A look at crystals that contain germanium through their volume per atom, bulk modulus and Debye temperature

What follows is a table of 12 crystals that contain germanium. For each, the volume per atom, bulk modulus and Debye temperature come from calculations with PBE, carried out in the unnamed code. The volumes from PBE are usually somewhat larger than measured values, so the densities it gives are somewhat too low.

| crystal | structure | volume per atom (Å³) | bulk modulus (GPa) | elastic Debye temperature (K) |
|---|---|---|---|---|
| Ge3SnF8 | C2 | 18.93 | 7 | 154.19 |
| GeSnF4 | C222_1 | 19.29 | 8 | 153.72 |
| Ge3SnTe2Se2 | Pm | 27.26 | 33 | 198.81 |
| Ge3Sn3P8 | R-3m | 22.19 | 66 | 189.32 |
| Si4GeSn | P3m1 | 23.33 | 70 | 424.87 |
| SiGe | NiAs type | 18.35 | 71 | 305.83 |
| Si5Ge | C2/m | 20.93 | 84 | 551.59 |
| Ge3Sn3N8 | R3 | 13.51 | 122 | 435.23 |
| ZrGeO4 | P2/c | 12.69 | 164 | 435.24 |
| WSiGe | Pmmn | 14.55 | 193 | 511.60 |
| Al3Ru4Ge | Im-3m | 13.55 | 212 | 492.26 |
| AlRu2Ge | P4/mmm | 13.61 | 213 | 458.65 |

There is a general tendency in the table for a higher Debye temperature to go along with a higher bulk modulus. The tendency does not hold everywhere. Compared with AlRu2Ge, Si5Ge has a higher Debye temperature (551.59 K against 458.65 K) but a lower bulk modulus (84 GPa against 213 GPa).

Of the crystals in the table, 6 contain tin. Their mean Debye temperature is 259.36 K, against 459.19 K for the others. The Debye temperature ranges from 153.72 K for GeSnF4 up to 551.59 K for Si5Ge.